The table below lists the maximum atomic spin moment and formation energy of 9 crystals of space group Cm, all calculated with PBE+D3(BJ) in VASP 6.6.1. Not all of these crystals are necessarily accessible in practice, since calculations of this kind cannot show whether they can be made, and some exist only on paper.

| crystal | max. spin moment of an atom (μB) | formation energy (eV/atom) |
|---|---|---|
| ZnFeAsCl | 3.14 | -0.0323 |
| VBrCl | 2.50 | -1.1155 |
| FeSbS4 | 1.87 | -0.2528 |
| VInSe2S2 | 1.73 | -0.4903 |
| VFeTe2S2 | 1.13 | -0.4611 |
| VInAs2I2 | 0.87 | -0.2365 |
| VAlAs2I2 | 0.80 | -0.2710 |
| VGaAs2I2 | 0.74 | -0.2586 |
| VBiSe4 | 0.33 | -0.3051 |

Knowing the maximum atomic spin moment of a crystal in this set says little about its formation energy. The 3 crystals that contain iodine have a mean maximum atomic spin moment of 0.80 μB, compared with 1.78 μB for the rest. Along VAlAs2I2 0.80 μB, VGaAs2I2 0.74 μB, VInAs2I2 0.87 μB, in which one element moves down its group, the maximum atomic spin moment goes up at some steps and down at others.